## Calculated band gap, ionisation energy and electron affinity of films with (10-10) faces

Using VASP at the r2SCAN level, the band gap, ionisation energy and electron affinity were worked out for 14 films with (10-10) faces, as the table shows. All crystal structures had been relaxed beforehand using PBEsol.

| crystal | crystal structure | film | band gap (eV) | ionisation energy (eV) | electron affinity (eV) |
|---|---|---|---|---|---|
| Li3LaBi2(10-10) | P-3m1 | 16.2 Å | 0.3 | 3.849 | 3.527 |
| K2Sn2SbAs(10-10) | – | 7 Å, Sb at the surface | 0.5 | 3.458 | 3.007 |
| K2Sn2AsP(10-10) | – | 7 Å, P at the surface | 0.5 | 3.129 | 2.618 |
| Li3P(10-10) | P6_3/mmc | 14.6 Å | 0.6 | 3.884 | 3.328 |
| In3Sb2P(10-10) | – | 12 Å, P at the surface | 0.7 | 5.111 | 4.422 |
| BP(10-10) | wurtzite | 11.0 Å | 0.7 | 5.148 | 4.435 |
| InSb(10-10) | wurtzite | 12.0 Å | 0.9 | 4.729 | 3.869 |
| CaLiP(10-10) | P-62m | 18.0 Å | 1.3 | 2.947 | 1.635 |
| InP(10-10) | wurtzite | 10.8 Å | 1.4 | 5.352 | 3.922 |
| LiAgCl2(10-10) | R-3m | 6.5 Å | 1.8 | 6.143 | 4.392 |
| SiC(10-10) | P6_3mc | 8.0 Å, H-capped | 3.2 | 5.230 | 2.078 |
| AlN(10-10) | wurtzite | 10.8 Å | 3.2 | 5.857 | 2.699 |
| MgO(10-10) | wurtzite | 8.6 Å | 3.5 | 5.685 | 2.224 |
| BeO(10-10) | wurtzite | 18.7 Å | 6.5 | 7.426 | 0.922 |

Broadly, the crystals with the higher ionisation energies were also those with the larger band gaps. A counterexample came from Li3P(10-10) and CaLiP(10-10): with 3.884 eV the ionisation energy of Li3P(10-10) was higher than the 2.947 eV of CaLiP(10-10), but its band gap of 0.6 eV was smaller than 1.3 eV.

Averaged over the 6 crystals that contain phosphorus, the band gap came to 0.9 eV. For the others it was 2.5 eV. The ionisation energy hardly separated BP(10-10) from SiC(10-10) (5.148 eV against 5.230 eV). The band gap did, at 0.7 eV against 3.2 eV.